Table of calculated work function, mean nearest-neighbour distance and density of states near the Fermi level for films with (100) faces that contain tungsten

Calculations with PBEsol, carried out in the unnamed code, provided the work function, mean nearest-neighbour distance and density of states near the Fermi level of the 8 films with (100) faces that contain tungsten given in the table.

```
crystal           crystal structure                    film  work function (eV)  mean nearest-neighbour distance (Å)  DOS within 0.2 eV of the Fermi level (states/eV per atom)
VWO4(100)                      Cmmm                   9.9 Å                4.53                                 1.88                                                       0.44
Nb3W3S2O10(100)                   –  10 Å, S at the surface                4.86                                 2.03                                                       0.53
WSiGe(100)                     I4mm                   9.8 Å                4.88                                 2.59                                                       0.55
WMo3C4(100)                    Imm2                   5.8 Å                4.42                                 2.08                                                       0.56
Co2W2SeC(100)                Pmn2_1                   7.6 Å                4.76                                 2.09                                                       0.85
Ti2Ta5W5Mo3(100)                  –  8 Å, Ti at the surface                3.84                                 2.61                                                       1.01
Ta3VW(100)                        –   7 Å, V at the surface                4.10                                 2.64                                                       1.18
Nb5W2(100)                   I4/mmm                   6.4 Å                3.87                                 2.65                                                       1.18
```

The mean nearest-neighbour distances and densities of states near the Fermi level in the table are broadly correlated: crystals with a larger mean nearest-neighbour distance mostly show a higher density of states near the Fermi level. An exception to this trend is WSiGe(100): its mean nearest-neighbour distance is larger than that of WMo3C4(100) (2.59 Å vs 2.08 Å), yet its density of states near the Fermi level is lower (0.55 states/eV per atom vs 0.56 states/eV per atom). Comparable values of the mean nearest-neighbour distance are obtained for WSiGe(100) and Ti2Ta5W5Mo3(100) (2.59 Å and 2.61 Å). Their densities of states near the Fermi level, however, are clearly different: 0.55 states/eV per atom for WSiGe(100) and 1.01 states/eV per atom for Ti2Ta5W5Mo3(100).